# A comparison of band gap and surface energy across films that contain aluminium

Using r2SCAN in GPAW, I worked out the band gap and surface energy for 11 films that contain aluminium, and these calculated values make up the table below.

```
crystal            crystal structure    film  band gap (eV)  surface energy (J/m²)
AlAg3(100)                      Pmmn   4.6 Å           0.00                    0.9
Al2GaInTe3Se(010)               Immm   8.8 Å           0.00                    0.3
AlSb(110)                zinc blende  13.2 Å           0.99                    0.7
Al3NiCu(11-20)                 P-3m1   6.1 Å           0.00                    1.5
Al3Cu2Ag(110)                   P2/m   4.8 Å           0.00                    0.8
Al2BAsP2(100)                  I-4m2   5.5 Å           0.00                    1.0
Al2Cu(100)                    I4/mcm   6.0 Å           0.00                    1.4
LuScAlN3(010)                   Imm2   4.5 Å           1.48                    1.0
Al3Ru2(101)                   I4/mmm   6.0 Å           0.00                    2.6
AlGa2As3(100)                   Imm2   8.0 Å           1.40                    0.8
AlIn2SbP2(11-20)               P-3m1   7.6 Å           0.00                    0.3
```

Knowing the surface energy of a crystal in this table does not say much about its band gap.